Young's modulus and longitudinal speed of sound of crystals of three elements

The Young's modulus and longitudinal speed of sound of 9 crystals of three elements are tabulated below. I obtained them from calculations with PBE, carried out in VASP 6.6.1.

```json
[
  {"crystal": "CrAgS2 (R3m)", "Young's modulus (GPa)": 76.58, "longitudinal speed of sound (km/s)": 4.80},
  {"crystal": "Al5As3P2 (R3m)", "Young's modulus (GPa)": 107.00, "longitudinal speed of sound (km/s)": 6.45},
  {"crystal": "NbFeSb (half-Heusler)", "Young's modulus (GPa)": 207.99, "longitudinal speed of sound (km/s)": 5.68},
  {"crystal": "SrTiO3 (cubic perovskite)", "Young's modulus (GPa)": 268.66, "longitudinal speed of sound (km/s)": 7.95},
  {"crystal": "Be3HgS4 (P3m1)", "Young's modulus (GPa)": 109.71, "longitudinal speed of sound (km/s)": 5.57},
  {"crystal": "Ga5InP6 (Cm)", "Young's modulus (GPa)": 114.77, "longitudinal speed of sound (km/s)": 5.70},
  {"crystal": "Si3SnO8 (C2)", "Young's modulus (GPa)": 41.73, "longitudinal speed of sound (km/s)": 3.91},
  {"crystal": "LaOF (P4/nmm)", "Young's modulus (GPa)": 122.32, "longitudinal speed of sound (km/s)": 5.33},
  {"crystal": "ZrGeO4 (P2_1)", "Young's modulus (GPa)": 153.26, "longitudinal speed of sound (km/s)": 6.63}
]
```

I see a tendency for the longitudinal speed of sound to follow the Young's modulus: where the Young's modulus is higher, the longitudinal speed of sound is mostly higher too. Not every crystal fits. Compared with Al5As3P2, LaOF has a higher Young's modulus (122.32 GPa versus 107.00 GPa) but a lower longitudinal speed of sound (5.33 km/s versus 6.45 km/s). No crystal in the table exceeds SrTiO3 in Young's modulus (268.66 GPa), and none falls below Si3SnO8 (41.73 GPa).